### Calculated electron affinity and minimum direct gap for films with (10-10) faces that contain oxygen

Below are 10 films with (10-10) faces that contain oxygen, each with its electron affinity and minimum direct gap as calculated with PBEsol in VASP 6.6.1.

```
crystal         crystal structure                     film  electron affinity (eV)  minimum direct gap (eV)
ScAuO2(10-10)            P6_3/mmc                   13.9 Å                     3.3                    2.053
Zn3Se2O(10-10)                  –   10 Å, O at the surface                     4.5                    0.961
Zn3Te2O(10-10)                  –   11 Å, O at the surface                     4.4                    0.622
AlAgO2(10-10)            P6_3/mmc                   12.5 Å                     4.1                    1.936
Mg4CdO5(10-10)                  –  14 Å, Cd at the surface                     4.0                    1.506
Zn3S2O(10-10)                   –   10 Å, O at the surface                     4.0                    1.673
MgO(10-10)                      –  14 Å, Mg at the surface                     2.6                    3.022
BeO(10-10)               wurtzite                   11.7 Å                     1.3                    5.855
MgZn5O6(10-10)               P31m                    4.9 Å                     4.3                    1.915
WTeO6(10-10)                  R-3                    7.3 Å                     6.9                    1.010
```

Crystals with a larger minimum direct gap mostly have a smaller electron affinity. Compare MgZn5O6(10-10) and Mg4CdO5(10-10). The minimum direct gap of MgZn5O6(10-10) is larger, 1.915 eV against 1.506 eV, but its electron affinity is larger: 4.3 eV against 4.0 eV. The minimum direct gap ranges from 0.622 eV for Zn3Te2O(10-10) up to 5.855 eV for BeO(10-10).